Each row of the table is one of 11 films that contain bromine, with its electron affinity, band gap, ionisation energy and surface energy as obtained from r2SCAN calculations in VASP.

| crystal | crystal structure | film | electron affinity (eV) | band gap (eV) | ionisation energy (eV) | surface energy (J/m²) |
|---|---|---|---|---|---|---|
| Rb2SiI5Br(100) | I4mm | 11.8 Å | 5.155 | 0.7 | 5.882 | 0.095 |
| Cs2PtBr6(110) | Fm-3m | 7.8 Å | 4.780 | 1.9 | 6.669 | 0.122 |
| K2PtBr6(111) | Fm-3m | 6.1 Å | 4.749 | 1.8 | 6.571 | 0.080 |
| Rb2SnBr6(111) | Fm-3m | 12.3 Å | 4.717 | 1.9 | 6.644 | 0.075 |
| Cs2SnBr6(111) | Fm-3m | 18.7 Å | 4.594 | 2.0 | 6.548 | 0.080 |
| PbSbS2Br(100) | C2/m | 13.7 Å | 4.368 | 1.2 | 5.561 | 0.140 |
| CsGeBr2Cl(010) | Cm | 4.0 Å | 2.162 | 3.9 | 6.061 | 0.119 |
| BaBr2(001) | Pnma | 9.9 Å | 1.618 | 5.3 | 6.871 | 0.235 |
| H4BrN(110) | P-43m | 5.6 Å | 1.495 | 4.5 | 5.969 | 0.200 |
| CsCaBr3(10-10) | P6_3/mmc | 20.0 Å | 1.494 | 4.9 | 6.379 | 0.083 |
| K2HBrO(100) | P2_1/m | 6.3 Å | 0.720 | 4.0 | 4.700 | 0.220 |

The electron affinity ranges from 0.720 eV for K2HBrO(100) to 5.155 eV for Rb2SiI5Br(100). In this table, a larger band gap mostly goes along with a smaller electron affinity. K2HBrO(100) and BaBr2(001) are one counterexample. The band gap of BaBr2(001) (5.3 eV) is larger than that of K2HBrO(100) (4.0 eV), but the electron affinity of BaBr2(001) (1.618 eV) is larger than that of K2HBrO(100) (0.720 eV).